# Table of longitudinal speed of sound, Poisson's ratio and maximum zone-centre phonon frequency without LO shift for crystals of four elements

This table covers 15 crystals of four elements. Their longitudinal speed of sound, Poisson's ratio and maximum zone-centre phonon frequency without LO shift were calculated with Stillinger-Weber using LAMMPS.

| crystal | structure | longitudinal speed of sound (km/s) | Poisson's ratio | max. phonon at Γ, no LO shift (cm⁻¹) |
|---|---|---|---|---|
| ZnCd5SeS5 | Cm | 4.8 | 0.243 | 420.36 |
| Cd5HgSe2S4 | P3m1 | 4.3 | 0.256 | 373.56 |
| Cd4HgSe2S3 | R3m | 4.2 | 0.258 | 370.36 |
| Zn2Cd2SeS3 | Cm | 5.0 | 0.276 | 431.95 |
| Cd4Te2SeS | P-42m | 3.8 | 0.276 | 339.50 |
| Zn2Cd2Se3S | Pm | 4.6 | 0.277 | 417.23 |
| Cd4Te2SeS | Pm | 3.8 | 0.277 | 339.20 |
| Zn3Cd2SeS4 | R3m | 5.2 | 0.285 | 450.89 |
| Cd2Hg2SeS3 | Cm | 4.0 | 0.287 | 363.59 |
| ZnCd2Te2Se | Imm2 | 3.8 | 0.299 | 289.96 |
| Zn4CdTe4Se | R3m | 3.8 | 0.320 | 299.53 |
| Zn4HgTeSe4 | Imm2 | 4.1 | 0.320 | 324.76 |
| Zn4CdTe2S3 | R3m | 5.3 | 0.325 | 438.38 |
| Zn5TeSe2S2 | I-4m2 | 5.0 | 0.339 | 443.15 |
| ZnHgTeS | P-4m2 | 3.8 | 0.349 | 413.16 |

In this set the maximum zone-centre phonon frequency without LO shift is highest for Zn3Cd2SeS4 (450.89 cm⁻¹) and lowest for ZnCd2Te2Se (289.96 cm⁻¹). A higher maximum zone-centre phonon frequency without LO shift goes, on the whole, with a higher longitudinal speed of sound. Compared with Zn4HgTeSe4, ZnHgTeS has a higher maximum zone-centre phonon frequency without LO shift, 413.16 cm⁻¹ against 324.76 cm⁻¹. Even so, its longitudinal speed of sound of 3.8 km/s is lower than that of Zn4HgTeSe4, 4.1 km/s. Split by whether they contain sulfur, the crystals give mean maximum zone-centre phonon frequencies without LO shift of 400.11 cm⁻¹ for the 12 that do and 304.75 cm⁻¹ for the others.